This table lists the change in volume per atom and distance to the site's neighbours of 10 nitrogen-doped crystals. All values were calculated with SevenNet-l3i5 in SevenNet.

| crystal | crystal structure | defect | change in volume (%) | mean distance to neighbours (Å) |
|---|---|---|---|---|
| Hf2HC | R-3m | N-doped, cell of 28 atoms | 0.1 | 2.2635 |
| TiH2 | fluorite | N-doped, cell of 24 atoms | 2.8 | 1.9203 |
| SiO2 | P1 | N-doped, cell of 24 atoms | 0.7 | 1.7462 |
| Mg2SiO4 | P-3m1 | N-doped, cell of 42 atoms | 0.2 | 1.6591 |
| Ba2Nb5O9 | P4/mmm | N-doped, cell of 32 atoms | 0.0 | 2.0546 |
| In2PO5 | P-1 | N-doped, cell of 32 atoms | -1.6 | 1.5972 |
| Si2GeSnC2 | P3m1 | N-doped, cell of 36 atoms | -0.1 | 1.8997 |
| La2LuYO6 | Pm | N-doped, cell of 40 atoms | 0.5 | 2.5995 |
| LaB2ClO4 | P-1 | N-doped, cell of 32 atoms | 1.4 | 1.3938 |
| LiTaO3 | Cmcm | N-doped, cell of 30 atoms | -0.1 | 2.0192 |

The largest distance to the site's neighbours belongs to N-doped La2LuYO6 (2.5995 Å). The smallest distance to the site's neighbours belongs to N-doped LaB2ClO4 (1.3938 Å). Sort the crystals by the change in volume per atom, and the distance to the site's neighbours shows no clear pattern.